13 crystals that contain iridium were calculated with PW91 in VASP. The table gives their density of states near the Fermi level and mean nearest-neighbour distance. Mean atomic mass comes from the formula, not from the calculations.

```
crystal,mean atomic mass (u),DOS within 0.2 eV of the Fermi level (states/eV per atom),mean nearest-neighbour distance (Å)
AlIr2Si2 (P-3m1),94,0.2,2.430
Al2Ir (P4/mmm),82,0.3,2.568
LiGa2Ir (Heusler),85,0.4,2.644
IrSn2 (fluorite),143,0.5,2.791
PdIrGe (P6_3/mmc),124,0.6,2.593
ZrIr3 (P6_3/mmc),167,0.7,2.779
IrRuGe (P6_3/mmc),122,0.7,2.564
TaIr6SiGe (P-6),159,0.7,2.604
Mn6PtIr (P-6m2),90,0.8,2.429
IrMo (WC type),144,0.8,2.763
Mn6NiIr (P-6m2),73,0.8,2.426
IrMo (R-3m),144,0.8,2.767
Mn3Ir (P6_3/mmc),89,1.1,2.453
```

Crystals with a larger mean nearest-neighbour distance mostly have a higher mean atomic mass as well. Counterexample: LiGa2Ir, mean nearest-neighbour distance 2.644 Å, mean atomic mass 85 u, against IrRuGe, mean nearest-neighbour distance 2.564 Å, mean atomic mass 122 u. The mean nearest-neighbour distance is larger for LiGa2Ir, the mean atomic mass lower. Al2Ir is another exception. Its mean nearest-neighbour distance is larger than that of AlIr2Si2 (2.568 Å against 2.430 Å), yet its mean atomic mass is lower than that of AlIr2Si2 (82 u against 94 u). Al2Ir and IrRuGe have nearly the same mean nearest-neighbour distance, 2.568 Å and 2.564 Å, but clearly different mean atomic masses, 82 u and 122 u.